# Density and net spin moment per atom of crystals of space group C2/m that contain oxygen

The table lists density and net spin moment per atom for 6 crystals of space group C2/m that contain oxygen, all calculated at the PBE level with VASP.

| crystal | density (g/cm³) | net moment per atom (μB) |
|---|---|---|
| Fe3P2O10 | 3.72 | 0.78 |
| NaCrO2 | 4.27 | 0.00 |
| MgMnO2 | 4.48 | 0.00 |
| MnZnO2 | 5.94 | 0.00 |
| Mn3WO8 | 6.32 | 0.38 |
| Ba2ZrRuO6 | 6.49 | 0.20 |

Between Fe3P2O10 (3.72 g/cm³) and Ba2ZrRuO6 (6.49 g/cm³) lies the whole spread of density in this table. Within this set, the density cannot be read off from the net spin moment per atom.

With PBE, volumes tend to come out slightly large, which makes densities slightly too low.